For 13 crystals of two elements, we report the density and mean nearest-neighbour distance as obtained from calculations with PBE, run in VASP. Unlike the other columns, the mean atomic mass is not calculated in these runs. It is derived from the formula alone.

| crystal | mean atomic mass (u) | density (g/cm³) | mean nearest-neighbour distance (Å) |
|---|---|---|---|
| HfTa (CsCl type) | 179.72 | 14.905 | 2.963 |
| AgSn2 (fluorite) | 115.10 | 7.274 | 2.947 |
| GeSn3 (C2/m) | 107.19 | 6.790 | 2.849 |
| Ni3Pd2 (I4/mmm) | 77.78 | 10.124 | 2.528 |
| InSi (zinc blende) | 71.45 | 4.176 | 2.643 |
| LiI (wurtzite) | 66.92 | 3.327 | 2.788 |
| RuSi (rock salt) | 64.58 | 7.361 | 2.442 |
| Si3Sn2 (R-3m) | 64.33 | 4.068 | 2.530 |
| SiGe3 (C2/m) | 61.49 | 4.429 | 2.445 |
| MnFe5 (P-3m1) | 55.69 | 8.715 | 2.457 |
| SnO2 (P6_322) | 50.24 | 3.351 | 1.951 |
| MgCl2 (I-42d) | 31.74 | 1.594 | 2.361 |
| Li3As (P6/mmm) | 23.94 | 1.834 | 2.531 |

The mean nearest-neighbour distance is largest for HfTa, with 2.963 Å, and smallest for SnO2, with 1.951 Å. The mean nearest-neighbour distances and mean atomic masses in the table broadly rise together, so that a crystal with a larger mean nearest-neighbour distance usually also has a higher mean atomic mass. One departure from this trend is Li3As: its mean nearest-neighbour distance of 2.531 Å is larger than that of RuSi (2.442 Å), yet its mean atomic mass, 23.94 u, is lower than the 64.58 u of RuSi.